The table lists 12 crystals that contain antimony with their mean nearest-neighbour distance, effective hole mass, effective electron mass and minimum direct gap. All values were calculated with PBEsol in VASP 6.6.1.

| crystal | mean nearest-neighbour distance (Å) | hole mass (mₑ) | electron mass (mₑ) | minimum direct gap (eV) |
|---|---|---|---|---|
| Ga8SbAs6P (Pmm2) | 2.44 | 0.06 | 0.03 | 0.311 |
| Al2Ga2SbAsP2 (Cm) | 2.41 | 0.19 | 0.13 | 0.505 |
| Al7Sb2As5 (R3m) | 2.49 | 0.28 | 0.33 | 0.575 |
| Al2InSb3 (Cm) | 2.69 | 0.14 | 0.14 | 0.632 |
| Al3GaSb4 (P-43m) | 2.66 | 0.13 | 0.11 | 0.658 |
| Pb2SbPO6 (Pmm2) | 1.93 | 1.45 | 0.36 | 0.840 |
| Ag3SbS3 (R3c) | 2.42 | 0.42 | 0.41 | 0.969 |
| Li2PbSb2O7 (I4/mmm) | 2.04 | 1.34 | 0.38 | 1.109 |
| Sr2NbSbO6 (I4/m) | 2.13 | 0.31 | 0.47 | 1.161 |
| RbSn2Sb3O12 (R-3) | 1.97 | 5.65 | 0.38 | 1.801 |
| Cs2NaSbCl6 (Fm-3m) | 2.87 | 2.06 | 0.55 | 3.153 |
| Rb2NaSbCl6 (Fm-3m) | 2.86 | 2.07 | 0.54 | 3.161 |

The mean nearest-neighbour distance does not follow the effective hole mass in any clear way here. Of all crystals here, Cs2NaSbCl6 has the largest mean nearest-neighbour distance. Its value is 2.87 Å. The smallest mean nearest-neighbour distance belongs to Pb2SbPO6, with 1.93 Å.